Calculated density and mean nearest-neighbour distance of crystals that contain tin

Calculations with PBEsol, carried out in VASP, give the density and mean nearest-neighbour distance of the 18 crystals that contain tin listed below. Unlike the other columns, the mean atomic mass is not calculated but follows directly from the formula.

```
crystal       structure  mean atomic mass (u)  density (g/cm³)  mean nearest-neighbour distance (Å)
In5Ag4Au2Sn          Cm                   127            10.20                               2.8293
InAg9Sn2          P-6m2                   110             9.85                               2.8748
Ni6Sn2BiSb         Pmm2                    92             9.83                               2.4825
IrSn4              Ccce                   133             9.74                               2.7463
HgSn3          P6_3/mmc                   139             9.06                               3.2676
V2SnPbO6          Fm-3m                    52             7.70                               2.0772
SrSnBi2O6         Fm-3m                    72             7.47                               2.3332
Cd4SnTe4Se          R3m                   116             7.18                               2.9597
GeSnPb2Se2S2         Pm                   103             6.72                               2.6779
Ag2HgSnTe4        I-42m                   131             6.60                               2.7515
BaSrZrSnO6         P4mm                    53             6.27                               2.2137
SnSO             P4/nmm                    56             5.91                               2.3829
Sn4TeSeS2          Cmmm                    93             5.89                               2.9404
NbSiGe2Sn2C2       P3m1                    66             5.85                               2.1519
ZnCuAgSnSe4         I-4                    84             5.77                               2.4528
ZnSi2SnO6          C2/c                    34             4.17                               1.7147
Si5Sn3               Cm                    62             4.13                               2.4412
Sn2Se6C            C222                    80             4.05                               2.2474
```

A tendency can be seen for the mean nearest-neighbour distance to be larger in crystals whose mean atomic mass is higher. For IrSn4 and Sn4TeSeS2 the tendency does not hold. With 133 u, the mean atomic mass of IrSn4 is higher than the 93 u of Sn4TeSeS2, yet its mean nearest-neighbour distance, 2.7463 Å, is smaller than 2.9404 Å. Of all the entries, HgSn3 reaches the largest mean nearest-neighbour distance and ZnSi2SnO6 the smallest mean nearest-neighbour distance, at 3.2676 Å and 1.7147 Å respectively.

It should be kept in mind that such calculations say nothing about whether every one of these crystals can be made. Some exist only on paper.